Calculated maximum atomic spin moments for crystals of space group P-6c2

For 13 crystals of space group P-6c2, maximum atomic spin moments were calculated with r2SCAN, using VASP. The results are collected below. The geometries come from a prior relaxation with PBE+U. Mean atomic mass follows from the formula alone and is not a result of the calculations.

| crystal | max. spin moment of an atom (μB) | mean atomic mass (u) |
|---|---|---|
| VTlGe3O9 | 0.00 | 44.1 |
| RbVSi3O9 | 0.00 | 26.0 |
| KVSi3O9 | 0.00 | 22.7 |
| CsVSi3O9 | 0.00 | 29.4 |
| KNiHg3F9 | 1.76 | 62.2 |
| CsNiP3O9 | 1.77 | 30.6 |
| KBe3CoF9 | 2.78 | 21.1 |
| CsBe3CoF9 | 2.79 | 27.8 |
| RbCoHg3F9 | 2.85 | 65.5 |
| NaFeP3O9 | 3.70 | 22.6 |
| KZn3FeF9 | 3.71 | 33.0 |
| NaMnP3O9 | 4.61 | 22.5 |
| KMnZn3F9 | 4.63 | 32.9 |

KNiHg3F9 and CsNiP3O9 nearly match in maximum atomic spin moment (1.76 μB and 1.77 μB), whereas their mean atomic masses stand clearly apart at 62.2 u and 30.6 u. No consistent trend connects the mean atomic masses to the maximum atomic spin moments in this set. Splitting the table by whether the crystals contain vanadium gives a mean maximum atomic spin moment of 0.00 μB for those 4 and 3.18 μB for the others.